### Band gap and mean nearest-neighbour distance in a set of crystals of space group Cm

The table below lists the band gap and mean nearest-neighbour distance of 9 crystals of space group Cm, calculated with r2SCAN+D3(BJ) in VASP 6.6.1. The column for mean atomic mass requires no calculation, since it is determined by the chemical formula.

```
crystal     band gap (eV)  mean atomic mass (u)  mean nearest-neighbour distance (Å)
WMo3Se7S             1.00                 88.05                               2.4939
Al2SeS               1.79                 41.25                               2.3532
Sb2Te2Se             0.20                115.54                               2.9311
Bi2Te2Se             0.54                150.43                               2.8880
Ti4Te5S3             0.00                 77.14                               2.5519
Bi5SbTe8S            0.77                147.97                               3.0049
Ga4TeSe3             1.13                 80.43                               2.4666
W3Se2S4              1.12                 93.08                               2.4314
AlIn2BiAs2           0.00                102.57                               2.5685
```

As a rule, though not without exceptions, a higher mean atomic mass is accompanied by a larger mean nearest-neighbour distance. The trend does not hold for all pairs. The mean atomic mass of W3Se2S4 is higher than that of Ti4Te5S3 (93.08 u against 77.14 u), but its mean nearest-neighbour distance is smaller (2.4314 Å against 2.5519 Å). Among the entries, Bi5SbTe8S has the largest mean nearest-neighbour distance, at 3.0049 Å, and Al2SeS has the smallest mean nearest-neighbour distance, at 2.3532 Å.